**Computed net spin moments per atom for crystals of two elements**

Using PBE in FLEUR MaX-R8.1, we calculated the net spin moments per atom of 16 crystals of two elements, and the results are collected in the table below. Each structure had first been relaxed with PBEsol, a separate method from that used for the calculations themselves. The mean atomic mass is given by the formula of each crystal, not by the calculations.

```
crystal,mean atomic mass (u),net moment per atom (μB)
EuTe (rock salt),139.8,3.49
Co6Ir (Cmcm),78.0,1.49
CrSb (NiAs type),86.9,1.31
NbFe3 (Fm-3m),65.1,1.27
CoRh (Fd-3m),80.9,1.13
FePd3 (Cu3Au type),93.8,1.06
CrF3 (R-3c),27.2,0.75
Co2B (I4/mcm),42.9,0.62
CoRu (WC type),80.0,0.43
CoRu2 (CdI2 type),87.0,0.33
TiAs (P6_3/mmc),61.4,0.15
Co2Si (Pnma),48.7,0.13
FeBi (Cmcm),132.4,0.00
GdSb (rock salt),139.5,0.00
FeAs (Pnma),65.4,0.00
FeGe2 (I4/mcm),67.0,0.00
```

There is no obvious pattern linking the net spin moment per atom to the mean atomic mass in this set.